For 7 films with (0001) faces I computed the minimum direct gap and ionisation energy with PBEsol in Quantum ESPRESSO, and the results are collected in the table below. Before these calculations, all structures had been relaxed with PBE.

| crystal | crystal structure | film | minimum direct gap (eV) | ionisation energy (eV) |
|---|---|---|---|---|
| K3P(0001) | P6_3/mmc | 15.2 Å | 0.33 | 2.1 |
| Ge15Sb2N18(0001) | – | 8 Å, Sb at the surface | 0.71 | 5.2 |
| Si(0001) | P6_3/mmc | 9.5 Å, H-capped | 1.32 | 4.6 |
| Si3N4(0001) | P6_3/m | 4.4 Å | 1.33 | 5.9 |
| MgO(0001) | P6_3/mmc | 6.3 Å | 3.52 | 5.6 |
| MgSiO3(0001) | R-3 | 9.1 Å | 4.23 | 5.2 |
| Al2O3(0001) | R-3c | 6.6 Å | 4.86 | 7.0 |

Of all the entries, Al2O3(0001) shows the largest minimum direct gap (4.86 eV) and K3P(0001) the smallest (0.33 eV). As a rough rule in this table, the minimum direct gap is larger for crystals whose ionisation energy is higher, although not every pair follows it. One pair that goes against the trend is Si3N4(0001) and MgSiO3(0001). The ionisation energy is 5.9 eV for Si3N4(0001) and 5.2 eV for MgSiO3(0001), while the minimum direct gap is 1.33 eV and 4.23 eV, so the minimum direct gap of Si3N4(0001) is smaller despite its higher ionisation energy.